## Table of work function, net spin moment per atom and density of states near the Fermi level for films that contain cobalt

This table holds work function, net spin moment per atom and density of states near the Fermi level for 11 films that contain cobalt. The values come from PBEsol calculations run in VASP. These calculations start from structures that had already been relaxed with PBE.

```json
[
  {"crystal": "Co2Pt3Ir(11-20)", "crystal structure": "–", "film": "8 Å, Ir at the surface", "work function (eV)": 5.26, "net moment per atom (μB)": 0.908, "DOS within 0.2 eV of the Fermi level (states/eV per atom)": 1.35},
  {"crystal": "Co3Mo(0001)", "crystal structure": "P6_3/mmc", "film": "8.2 Å", "work function (eV)": 5.13, "net moment per atom (μB)": 0.382, "DOS within 0.2 eV of the Fermi level (states/eV per atom)": 1.15},
  {"crystal": "FeCoB2(100)", "crystal structure": "Pmn2_1", "film": "9.0 Å", "work function (eV)": 5.11, "net moment per atom (μB)": 0.280, "DOS within 0.2 eV of the Fermi level (states/eV per atom)": 0.63},
  {"crystal": "Fe3CoPt(0001)", "crystal structure": "–", "film": "8 Å, Pt at the surface", "work function (eV)": 4.92, "net moment per atom (μB)": 2.096, "DOS within 0.2 eV of the Fermi level (states/eV per atom)": 0.89},
  {"crystal": "CoSi(110)", "crystal structure": "CsCl type", "film": "13.8 Å", "work function (eV)": 4.90, "net moment per atom (μB)": 0.223, "DOS within 0.2 eV of the Fermi level (states/eV per atom)": 0.66},
  {"crystal": "CoNiCu(010)", "crystal structure": "Imm2", "film": "9.0 Å", "work function (eV)": 4.88, "net moment per atom (μB)": 0.789, "DOS within 0.2 eV of the Fermi level (states/eV per atom)": 1.28},
  {"crystal": "MnFeCo2(010)", "crystal structure": "Immm", "film": "8.1 Å", "work function (eV)": 4.85, "net moment per atom (μB)": 2.373, "DOS within 0.2 eV of the Fermi level (states/eV per atom)": 1.01},
  {"crystal": "Fe2CoNi(001)", "crystal structure": "Cmcm", "film": "8.2 Å", "work function (eV)": 4.82, "net moment per atom (μB)": 2.012, "DOS within 0.2 eV of the Fermi level (states/eV per atom)": 0.96},
  {"crystal": "Fe3CoNiPt(010)", "crystal structure": "Amm2", "film": "7.4 Å", "work function (eV)": 4.76, "net moment per atom (μB)": 1.873, "DOS within 0.2 eV of the Fermi level (states/eV per atom)": 1.11},
  {"crystal": "CoMoSi(110)", "crystal structure": "half-Heusler", "film": "3.9 Å", "work function (eV)": 4.67, "net moment per atom (μB)": 0.096, "DOS within 0.2 eV of the Fermi level (states/eV per atom)": 1.13},
  {"crystal": "FeCoPd(100)", "crystal structure": "I4mm", "film": "4.3 Å", "work function (eV)": 4.39, "net moment per atom (μB)": 1.751, "DOS within 0.2 eV of the Fermi level (states/eV per atom)": 0.99}
]
```

Sorting the crystals by net spin moment per atom leaves the work functions without a clear trend.